Basal-plane Drude plasma energy and elastic constant C44 computed for crystals of four elements

The table lists the basal-plane Drude plasma energy and elastic constant C44 of 11 crystals of four elements. All values were calculated with r2SCAN in the unnamed plane-wave code.

| crystal | structure | basal-plane Drude plasma energy (eV) | C44 (GPa) |
|---|---|---|---|
| Ti2Mo2CN | I-4m2 | 3.487 | 76.1 |
| ZrNbMoC2 | R3m | 3.979 | 99.8 |
| TaAlCoRu | P4mm | 4.216 | 92.4 |
| HfPtRuSi2 | I-4m2 | 4.404 | 77.4 |
| TaWSi2Ge2 | P4mm | 4.516 | 193.6 |
| Ta2NbCN2 | P-6m2 | 4.675 | 186.8 |
| TaNbMoC2 | R3m | 5.339 | 138.2 |
| Hf2TaC2N | P3m1 | 5.527 | 203.0 |
| ZrHf2C2N | P-3m1 | 5.831 | 192.4 |
| ZrHf2C2N | P3m1 | 5.839 | 197.1 |
| Ti2VCN2 | I4/mmm | 6.802 | 180.3 |

Where the basal-plane Drude plasma energy is higher, the elastic constant C44 is usually higher as well. The trend does not hold for Ti2VCN2 relative to TaWSi2Ge2. The basal-plane Drude plasma energy is higher for Ti2VCN2 (6.802 eV) than for TaWSi2Ge2 (4.516 eV). The elastic constant C44 of Ti2VCN2 (180.3 GPa) is nonetheless lower than that of TaWSi2Ge2 (193.6 GPa). The mean basal-plane Drude plasma energy is 4.268 eV over the 3 crystals that contain molybdenum. Over all other crystals it is 5.226 eV.

Not every crystal considered here is known to be producible. Calculations of this type cannot decide that question, and some of the crystals exist only in theory.